Films with (0001) faces: band gap and ionisation energy

Each row gives band gap and ionisation energy for one of 16 films with (0001) faces. The values come from HSE06@PBE calculations in GPAW 26.7.0. The crystal structures were relaxed beforehand with PBEsol.

```
crystal       crystal structure                              film  band gap (eV)  ionisation energy (eV)
Rb3Sb(0001)            P6_3/mmc                            11.1 Å            0.8                   2.445
YGa3O6(0001)                  –             9 Å, Y at the surface            2.8                   3.749
Y2O3(0001)                 R-3c                            14.9 Å            3.7                   4.677
SiGe(0001)                 R-3m                  19.2 Å, H-capped            1.4                   4.823
SiSn(0001)             P6_3/mmc                   6.9 Å, H-capped            1.3                   4.971
Si3F(0001)                    –  10 Å, H-capped, F at the surface            1.3                   6.639
Si3N4(0001)                   –             7 Å, N at the surface            3.3                   6.684
La2O3(0001)               P-3m1                             6.0 Å            5.4                   6.689
In2S3(0001)                R-3c                            11.7 Å            1.7                   7.399
In2O3(0001)                R-3c                            14.5 Å            2.7                   7.545
Lu2O3(0001)               P-3m1                            17.2 Å            5.6                   7.914
AlGaO3(0001)                R-3                            13.3 Å            5.6                   7.932
Si2SO3(0001)                  –             7 Å, S at the surface            4.2                   7.978
SnO2(0001)               P3_221                            10.4 Å            3.3                   8.699
GeO2(0001)               P3_221                            15.2 Å            5.4                   9.756
CO2(0001)                P3_221                             6.1 Å            7.3                  10.608
```

- The band gap ranges from 0.8 eV for Rb3Sb(0001) to 7.3 eV for CO2(0001).
- A higher ionisation energy tends to go with a larger band gap. This is a tendency, not a strict rule.
- The tendency does not hold for In2S3(0001) and Y2O3(0001). Here In2S3(0001) has the higher ionisation energy, 7.399 eV against 4.677 eV, but a smaller band gap, 1.7 eV against 3.7 eV.
- Mean band gap: 4.6 eV for the 10 crystals that contain oxygen, 1.6 eV for the rest.
- Si3F(0001) and La2O3(0001) are close in ionisation energy (6.639 eV, 6.689 eV) but not in band gap (1.3 eV, 5.4 eV).